This table gathers calculated values of density of states near the Fermi level and defect formation energy for 9 point defects in crystals that contain vanadium. The calculations used r2SCAN and were run in VASP 6.6.1.

```
crystal      crystal structure                                                       defect  DOS within 0.4 eV of the Fermi level (states/eV per atom)  defect formation energy (eV)
ZrV2               cubic Laves                           V-on-Zr antisite, cell of 24 atoms                                                      1.840                         0.567
VWSi2Ge2                  Amm2                           Ge-on-V antisite, cell of 36 atoms                                                      0.288                         4.554
Ti5V3Si8                  Cmmm    Si vacancy (next to 4 Si, 6 Ti and 2 V), cell of 31 atoms                                                      0.694                         1.909
Ti3V2Si3              P6_3/mcm                                  V vacancy, cell of 31 atoms                                                      0.623                         2.948
TiVCN                   P4/mmm                                  N vacancy, cell of 31 atoms                                                      0.538                         2.734
Ta3Nb4VN8                   Cm                   Nb vacancy (site 2 of 4), cell of 31 atoms                                                      0.207                         4.024
TaVN                    P4/nmm                           V-on-Ta antisite, cell of 24 atoms                                                      0.492                         0.321
VAlCo2                 Heusler                                  V vacancy, cell of 31 atoms                                                      0.477                         3.454
V2Mo8Si3Ge3                 C2  Ge-on-Si antisite (next to 2 Ge and 8 Mo), cell of 32 atoms                                                      0.575                         0.821
```

Crystals with a higher density of states near the Fermi level tend to have a lower defect formation energy. The trend does not hold for the Si vacancy in Ti5V3Si8 and the V-on-Ta antisite in TaVN. Although the Si vacancy in Ti5V3Si8 has the higher density of states near the Fermi level (0.694 states/eV per atom versus 0.492 states/eV per atom), its defect formation energy of 1.909 eV is higher than the 0.321 eV of the V-on-Ta antisite in TaVN. At the two ends of the defect formation energy range sit the Ge-on-V antisite in VWSi2Ge2, with 4.554 eV, and the V-on-Ta antisite in TaVN, with 0.321 eV. All defects are treated as neutral, with energies given for exchange of atoms with the pure elements.